Properties of crystals that contain niobium: formation energy, density and mean nearest-neighbour distance

The table below gives the formation energy, density and mean nearest-neighbour distance of 14 crystals that contain niobium, all calculated with PET-OMat-S in UPET 0.3.1.

```
crystal             formation energy (eV/atom)  density (g/cm³)  mean nearest-neighbour distance (Å)
ScNbGa2 (P4/mmm)                       −0.3980            6.558                               2.8951
Ta5Nb (P2/m)                           −0.0004           15.110                               2.8571
NbAl (Cmmm)                            −0.2805            5.870                               2.8315
NbAl12 (Im-3)                          −0.0937            3.067                               2.7699
NbAl6W (P4/mmm)                        −0.2811            5.840                               2.7160
NbV2WSi8 (Pmmm)                        −0.3920            6.146                               2.5758
TaNbAsP (Pmm2)                         −0.7669            9.339                               2.5646
Nb2GeS (Imm2)                          −0.6156            7.148                               2.5597
Ta3Nb3AsP5 (Cm)                        −0.8877            8.922                               2.5463
Na4ScNbN4 (P2/m)                       −0.5644            2.885                               2.2497
Zr2Hf2Nb2C3N3 (Pm)                     −1.2679            9.304                               2.2469
HfNb2MoN4 (P2/m)                       −0.9294            9.663                               2.2332
NbVN2 (Fdd2)                           −1.1287            7.181                               2.1134
Ta2NbN3 (P3m1)                         −0.7505           10.319                               1.9969
```

On the whole, the mean nearest-neighbour distance is larger where the formation energy is higher. One exception is NbAl12: its formation energy of −0.0937 eV/atom is higher than the −0.3980 eV/atom of ScNbGa2, but its mean nearest-neighbour distance, 2.7699 Å, is smaller than that of ScNbGa2, 2.8951 Å. The mean nearest-neighbour distance is largest for ScNbGa2 and smallest for Ta2NbN3, the two values being 2.8951 Å and 1.9969 Å.

Calculations of this kind do not show whether all of these crystals can be made, and some exist only on paper.